**Values of net spin moment per atom and volume per atom for crystals that contain manganese**

The table below lists the net spin moment per atom and volume per atom of 6 crystals that contain manganese, calculated with PBE in VASP.

| crystal | structure | net moment per atom (μB) | volume per atom (Å³) |
|---|---|---|---|
| Lu2Mn21C6 | Fm-3m | 0.7 | 10.3 |
| NaMnF4 | P2_1/c | 0.7 | 13.6 |
| Mn5Ga3Pb2 | Cmcm | 1.4 | 17.0 |
| Mn5In3B | P6_3/mcm | 1.6 | 15.6 |
| Li8MnZnSi3 | R3c | 0.0 | 14.6 |
| YMn3Si2 | P6/mmm | 0.8 | 14.9 |

The largest net spin moment per atom belongs to Mn5In3B (1.6 μB), the smallest to Li8MnZnSi3 (0.0 μB). There is a general tendency for the volume per atom to be larger when the net spin moment per atom is larger. Against this tendency, the volume per atom of Lu2Mn21C6 is smaller than that of Li8MnZnSi3, 10.3 Å³ as opposed to 14.6 Å³, even though Lu2Mn21C6 has the larger net spin moment per atom of the two (0.7 μB as opposed to 0.0 μB). In most cases, PBE slightly overestimates volumes and therefore slightly underestimates densities.